**Density, volume per atom and minimum direct gap of crystals of two elements**

The following table gives the density, volume per atom and minimum direct gap for 16 crystals of two elements. Every entry is the result of an HSE06 calculation performed with the unnamed plane-wave code.

| crystal | density (g/cm³) | volume per atom (Å³) | minimum direct gap (eV) |
|---|---|---|---|
| Li2O (Pnma) | 2.19 | 7.5 | 7.5 |
| SrN6 (Fddd) | 2.67 | 15.2 | 5.0 |
| BP (wurtzite) | 3.00 | 11.6 | 3.6 |
| GeO2 (I-42d) | 3.50 | 16.6 | 6.0 |
| GeO2 (P4_12_12) | 3.71 | 15.6 | 5.5 |
| YS2 (C2/m) | 3.71 | 22.8 | 3.1 |
| Rb2O (antifluorite) | 3.99 | 25.9 | 3.3 |
| ZnS (zinc blende) | 4.05 | 20.0 | 3.3 |
| GeSe2 (I-42d) | 4.45 | 28.7 | 2.8 |
| InI (Cmcm) | 5.20 | 38.6 | 1.9 |
| ZnTe (R3m) | 5.52 | 29.0 | 2.2 |
| ZrO2 (P2_1/c) | 5.83 | 11.7 | 5.3 |
| InTe (I4/mcm) | 6.09 | 33.0 | 0.4 |
| Ga2O3 (Pbcn) | 6.65 | 9.4 | 4.5 |
| Pb3O4 (Pbam) | 9.32 | 17.4 | 2.6 |
| Ga2Ru (Fddd) | 9.55 | 13.9 | 1.5 |

The largest minimum direct gap in the table belongs to Li2O and the smallest to InTe. A larger volume per atom goes, in most cases, with a smaller minimum direct gap.

A counterexample: Rb2O (volume per atom 25.9 Å³, minimum direct gap 3.3 eV) and Ga2Ru (volume per atom 13.9 Å³, minimum direct gap 1.5 eV). The volume per atom of Rb2O is larger, yet its minimum direct gap is larger. If I take only the 7 crystals that contain oxygen, the mean minimum direct gap comes to 5.0 eV. The remaining crystals give a mean of 2.6 eV.